# Summary of formation energy and minimum direct gap across crystals that contain tantalum

The table lists formation energy and minimum direct gap for 10 crystals that contain tantalum, calculated with LAK in VASP 6.6.1. The atomic mass column is taken from the formula and was not calculated.

```
crystal,structure,formation energy (eV/atom),mean atomic mass (u),minimum direct gap (eV)
TaRuAs,half-Heusler,-0.53,118.98,1.293
Li5TaS5,C2/m,-1.37,34.18,1.483
LaTaO4,Cmmm,-3.39,63.98,3.229
K2TaNbO6,P4/mmm,-2.96,44.80,2.492
TaAlPb2O6,P4/mmm,-2.55,71.83,2.161
Li2TaNbO6,R3,-2.86,38.37,4.157
ScTaO4,Cmmm,-3.53,48.32,3.153
K2TaNbO6,Amm2,-2.97,44.80,2.680
TaCuN2,R-3m,-0.78,68.13,1.152
TaNbIn2O8,P2,-2.68,52.62,4.014
```

The minimum direct gap is largest for Li2TaNbO6 and smallest for TaCuN2, at 4.157 eV and 1.152 eV. Crystals with a larger minimum direct gap mostly have a lower formation energy.

Not every pair follows this. For Li2TaNbO6 the minimum direct gap is 4.157 eV, for ScTaO4 it is 3.153 eV, yet the formation energy of Li2TaNbO6, at -2.86 eV/atom, is higher than the -3.53 eV/atom of ScTaO4. The mean minimum direct gap is 3.127 eV among the 7 crystals that contain oxygen and 1.309 eV among the rest.